## Crystals of space group C2 and their minimum direct gap and formation energy

This table covers minimum direct gap and formation energy for 13 crystals of space group C2. The numbers come from calculations. They were run in Quantum ESPRESSO 7.5 with PBEsol. The atomic mass values are not results of the calculations. They follow from the composition in the formula.

\begin{tabular}{lrrr}
\hline
crystal & minimum direct gap (eV) & formation energy (eV/atom) & mean atomic mass (u) \\
\hline
Si5Ge2C3 & 0.485 & 0.115 & 32 \\
Si2Ge3PbN8 & 1.456 & -0.238 & 42 \\
AlIn4As3P2 & 0.387 & -0.257 & 77 \\
Sc2Cu2SeS3 & 1.287 & -1.120 & 49 \\
SnC2O6 & 3.269 & -1.148 & 27 \\
Mg6TeSe3S2 & 2.308 & -1.203 & 48 \\
SnSiO4 & 3.015 & -2.050 & 35 \\
MgZn2CdSi2O8 & 2.645 & -2.202 & 32 \\
Ti2CO6 & 3.285 & -2.384 & 23 \\
Ti2SnO6 & 3.646 & -2.462 & 34 \\
Ti2GeO6 & 3.893 & -2.581 & 29 \\
Ti2SiO6 & 3.759 & -2.976 & 24 \\
YScHf2O7 & 4.568 & -3.532 & 55 \\
\hline
\end{tabular}

YScHf2O7 has the largest minimum direct gap in the table, at 4.568 eV. AlIn4As3P2 has the smallest, at 0.387 eV. There is an inverse trend here. Where the minimum direct gap is larger, the formation energy is mostly lower. Not every pair fits. SnC2O6 has the larger minimum direct gap, 3.269 eV compared with 2.645 eV for MgZn2CdSi2O8. Its formation energy, −1.148 eV/atom, is higher than the −2.202 eV/atom of MgZn2CdSi2O8. 8 of the crystals contain oxygen. Their mean minimum direct gap is 3.510 eV. For the others it is 1.185 eV. Here the minimum direct gap goes up and down: Ti2CO6 3.285 eV, Ti2SiO6 3.759 eV, Ti2GeO6 3.893 eV, Ti2SnO6 3.646 eV. The only change is one element, going down its group.